Calculations with LDA in CP2K 2026.2 have now been completed for 7 single layers, and the table presents the resulting band gap, mean nearest-neighbour distance and work function.

| crystal | band gap (eV) | mean nearest-neighbour distance (Å) | work function (eV) |
|---|---|---|---|
| ZrTiSn2Te8 | 0.00 | 2.797 | 5.28 |
| GeSn2Te4Se2 | 0.00 | 2.731 | 5.39 |
| ZrTiBr2 | 0.00 | 2.653 | 4.33 |
| ZrTiTe3Se | 0.00 | 2.685 | 5.16 |
| Si | 0.00 | 2.223 | 4.89 |
| ZrCl | 0.00 | 2.586 | 4.10 |
| TiTeSe | 0.00 | 2.580 | 5.05 |

Among all entries, the mean nearest-neighbour distance is largest for ZrTiSn2Te8, with 2.797 Å, and smallest for Si, with 2.223 Å. In general, the larger the mean nearest-neighbour distance, the larger the work function, with some exceptions.

The comparison of ZrTiBr2 with TiTeSe runs against this tendency. Although the mean nearest-neighbour distance of ZrTiBr2 is larger, at 2.653 Å compared with 2.580 Å, its work function of 4.33 eV is smaller than the 5.05 eV of TiTeSe. ZrCl and TiTeSe have nearly the same mean nearest-neighbour distance (2.586 Å and 2.580 Å) but clearly different values of work function (4.10 eV and 5.05 eV).